### Calculated interlayer binding energy, layer spacing and mean nearest-neighbour distance of sheets that contain selenium

The values in the table below are the interlayer binding energy, layer spacing and mean nearest-neighbour distance of 9 sheets that contain selenium, calculated with PBE+D3(BJ) using GPAW.

| crystal | form | binding energy of the two layers (J/m²) | layer spacing (Å) | mean nearest-neighbour distance (Å) |
|---|---|---|---|---|
| TiSe2 | turned 180°, Se over a deeper Se | 0.49 | 6.0865 | 2.55 |
| ZrTeSe | turned 180°, Te over a hollow | 0.48 | 6.4824 | 2.76 |
| HfTeSe | parallel, Te over Te | 0.44 | 6.3926 | 2.74 |
| ScSbTeSe2 | parallel, Te over a deeper Se | 0.43 | 9.6144 | 2.80 |
| ScSbTe2Se | turned 180°, Te over Sc | 0.41 | 9.9689 | 2.87 |
| TiSeS | turned 180°, Se over S | 0.35 | 6.3310 | 2.45 |
| PtSe2 | parallel, Se over Se | 0.30 | 6.1728 | 2.52 |
| In2SeS | turned 180°, S over In | 0.29 | 8.2612 | 2.59 |
| GaInSe2 | parallel, Se over Se | 0.19 | 8.8563 | 2.57 |

The mean nearest-neighbour distance ranges from 2.45 Å for TiSeS up to 2.87 Å for ScSbTe2Se. The mean nearest-neighbour distance and the layer spacing broadly go together here, so that a larger mean nearest-neighbour distance usually comes with a larger layer spacing. TiSe2 and TiSeS go against the trend. With a mean nearest-neighbour distance of 2.55 Å, TiSe2 lies above TiSeS at 2.45 Å, while its layer spacing is smaller, at 6.0865 Å against 6.3310 Å.